The following table gives electron affinity, ionisation energy and minimum direct gap for 12 films that contain oxygen. The values were obtained from PBE0@PBE calculations performed with GPAW. The geometries were not optimised in these runs but taken from relaxations performed with PBE.

| crystal | crystal structure | film | electron affinity (eV) | ionisation energy (eV) | minimum direct gap (eV) |
|---|---|---|---|---|---|
| Cd2As2O7(110) | C2/m | 16.7 Å | 4.8 | 8.967 | 4.476 |
| ZrO2(100) | Pca2_1 | 10.6 Å | 2.3 | 8.701 | 6.392 |
| HfO2(010) | P2_1/c | 5.2 Å | 1.3 | 5.520 | 4.196 |
| HfSiO4(110) | I4_1/amd | 7.0 Å | 2.8 | 9.512 | 6.738 |
| NaLuO2(001) | I4_1/amd | 7.5 Å | 1.0 | 6.161 | 5.123 |
| Ga2O3(100) | C2/m | 6.1 Å | 4.3 | 8.801 | 4.457 |
| SiGeO4(100) | Cmmm | 9.2 Å | 4.8 | 9.608 | 4.851 |
| TaNO(001) | P2_1/c | 5.2 Å | 3.7 | 7.490 | 3.798 |
| YAlO3(11-20) | R-3c | 10.6 Å | 1.8 | 8.132 | 6.412 |
| MgZnO2(11-20) | R-3m | 9.1 Å | 3.1 | 6.663 | 3.517 |
| AlNO4(100) | I-4 | 9.2 Å | 3.6 | 9.177 | 5.664 |
| LaNbSi2O8(100) | I-4m2 | 7.0 Å | 3.6 | 8.711 | 5.272 |

- With ionisation energy values of 9.512 eV and 9.608 eV, HfSiO4(110) and SiGeO4(100) are close in this respect. Their electron affinity, however, is 2.8 eV and 4.8 eV respectively.
- The table shows a tendency for ionisation energy and electron affinity to increase together: where the ionisation energy is higher, the electron affinity is mostly larger.
- HfSiO4(110) and TaNO(001) run against this tendency. The ionisation energy of HfSiO4(110) is higher (9.512 eV against 7.490 eV), yet its electron affinity is smaller (2.8 eV against 3.7 eV).